# Computed density and volume per atom for a set of crystals that contain arsenic

Calculations with GAM in VASP gave the density and volume per atom of the 10 crystals that contain arsenic shown below. Unlike the other columns, the mean atomic mass requires no calculation, only the formula.

```json
[
  {"crystal": "TaVSi2As2 (P4mm)", "mean atomic mass (u)": 73.0, "density (g/cm³)": 8.439, "volume per atom (Å³)": 14.36},
  {"crystal": "SrPtAs (P6_3/mmc)", "mean atomic mass (u)": 119.2, "density (g/cm³)": 7.912, "volume per atom (Å³)": 25.02},
  {"crystal": "Sr2Au2AsP (P-6m2)", "mean atomic mass (u)": 112.5, "density (g/cm³)": 7.361, "volume per atom (Å³)": 25.38},
  {"crystal": "In2AsP (P3m1)", "mean atomic mass (u)": 83.9, "density (g/cm³)": 4.885, "volume per atom (Å³)": 28.52},
  {"crystal": "Cd2GeSnAsP3 (P1)", "mean atomic mass (u)": 73.0, "density (g/cm³)": 4.703, "volume per atom (Å³)": 25.78},
  {"crystal": "Ga6Sb2AsP3 (P3m1)", "mean atomic mass (u)": 69.1, "density (g/cm³)": 4.617, "volume per atom (Å³)": 24.87},
  {"crystal": "Cd2Ge2AsP3 (C2)", "mean atomic mass (u)": 67.2, "density (g/cm³)": 4.614, "volume per atom (Å³)": 24.20},
  {"crystal": "SrCa2AsN (P4/mmm)", "mean atomic mass (u)": 51.3, "density (g/cm³)": 3.496, "volume per atom (Å³)": 24.39},
  {"crystal": "Mg3AsN (Pm-3m)", "mean atomic mass (u)": 32.4, "density (g/cm³)": 3.456, "volume per atom (Å³)": 15.55},
  {"crystal": "Al6Sb2AsP3 (P3m1)", "mean atomic mass (u)": 47.8, "density (g/cm³)": 3.281, "volume per atom (Å³)": 24.17}
]
```

The largest volume per atom in the table belongs to In2AsP (28.52 Å³), the smallest to TaVSi2As2 (14.36 Å³). A higher mean atomic mass generally goes with a larger volume per atom. The trend does not hold for TaVSi2As2 against SrCa2AsN. Although TaVSi2As2 has a higher mean atomic mass, 73.0 u compared with 51.3 u, its volume per atom of 14.36 Å³ is smaller than the 24.39 Å³ of SrCa2AsN.